### Table of band gap and volume per atom for crystals that contain sodium

The table below gives the band gap and volume per atom for 8 crystals that contain sodium, all of them calculated with PBEsol in VASP 6.6.1.

| crystal | structure | band gap (eV) | volume per atom (Å³) |
|---|---|---|---|
| Na2WO4 | spinel | 4.94 | 13.56 |
| Na2MgCl4 | Pbam | 4.93 | 21.88 |
| NaBrF6 | R-3 | 3.59 | 13.49 |
| K3Na3Cu6As4 | Cm | 0.74 | 21.60 |
| NaTa2BiO6 | Fm-3m | 0.00 | 12.80 |
| NaAuO2 | P-3m1 | 0.00 | 13.48 |
| NaLiTa2Se6 | Cmmm | 0.00 | 22.77 |
| NaLaTi2Se6 | P4/mmm | 0.00 | 24.00 |

Across this set, the band gap does not follow the volume per atom in any clear way.